Table of transverse speed of sound, elastic constant C13, lattice parameter a and band gap for crystals of space group I-42d

The table below gives transverse speed of sound, elastic constant C13, lattice parameter a and band gap for 12 crystals of space group I-42d, all calculated with PBEsol using GPAW.

```
crystal  transverse speed of sound (km/s)  C13 (GPa)  a (Å)  band gap (eV)
AlAgS2                                2.3         65  5.632           1.79
Ga2SiS                                3.1         51  5.555           1.27
CdSiP2                                3.2         67  5.642           1.24
CdGeN2                                3.2        138  4.887           0.79
Cd2SeS                                1.8         51  5.946           0.72
CdSiAs2                               2.5         55  5.873           0.59
Ga2GeSe                               2.5         43  5.738           0.32
CdSnAs2                               2.1         45  6.097           0.00
Hg2SeS                                1.4         50  6.024           0.00
CdGeAs2                               2.3         49  5.940           0.00
ZnGeSb2                               2.2         40  6.080           0.00
CdPbAs2                               1.7         42  6.164           0.00
```

Of all entries, CdGeN2 has the highest elastic constant C13, at 138 GPa, and ZnGeSb2 has the lowest, at 40 GPa. Crystals with a larger band gap mostly have a higher elastic constant C13 as well, though not in every case. One exception is Ga2GeSe: its band gap is larger than that of Hg2SeS (0.32 eV against 0.00 eV), yet its elastic constant C13 is lower (43 GPa against 50 GPa). CdSiAs2 55 GPa, CdGeAs2 49 GPa, CdSnAs2 45 GPa, CdPbAs2 42 GPa: replacing one element by heavier members of its group lowers the elastic constant C13 at every step.